## Table of surface energy and mean nearest-neighbour distance for films that contain oxygen

The table below lists the surface energy and mean nearest-neighbour distance of 9 films that contain oxygen, all calculated with rigid-ion Morse in LAMMPS 22 Jul 2025.

```
crystal,crystal structure,film,surface energy (J/m²),mean nearest-neighbour distance (Å)
ZnSnO3(0001),R-3,4.7 Å,0.804,1.9527
Li2O(001),Pnma,8.7 Å,0.836,1.9505
MgO(001),rock salt,8.4 Å,1.109,2.1150
ZrTiO4(100),Pmma,5.8 Å,1.581,1.9225
GeO2(001),I4_1/amd,13.7 Å,1.635,1.8556
Mg4ZnO5(110),I4/m,18.9 Å,1.639,2.0720
GeSnO4(100),I-4m2,3.9 Å,1.670,1.8328
ScAlO3(11-20),R-3,7.5 Å,2.054,1.8517
Al2O3(10-11),R-3c,6.0 Å,2.229,1.7686
```

Sorted from the largest mean nearest-neighbour distance to the smallest mean nearest-neighbour distance, the list starts with MgO(001) at 2.1150 Å and ends with Al2O3(10-11) at 1.7686 Å. Crystals with a higher surface energy tend to have a smaller mean nearest-neighbour distance, though this is not a strict rule. The tendency does not hold for MgO(001) and ZnSnO3(0001). The surface energy of MgO(001) is higher, 1.109 J/m² compared with 0.804 J/m², but its mean nearest-neighbour distance, 2.1150 Å, is larger than that of ZnSnO3(0001), 1.9527 Å.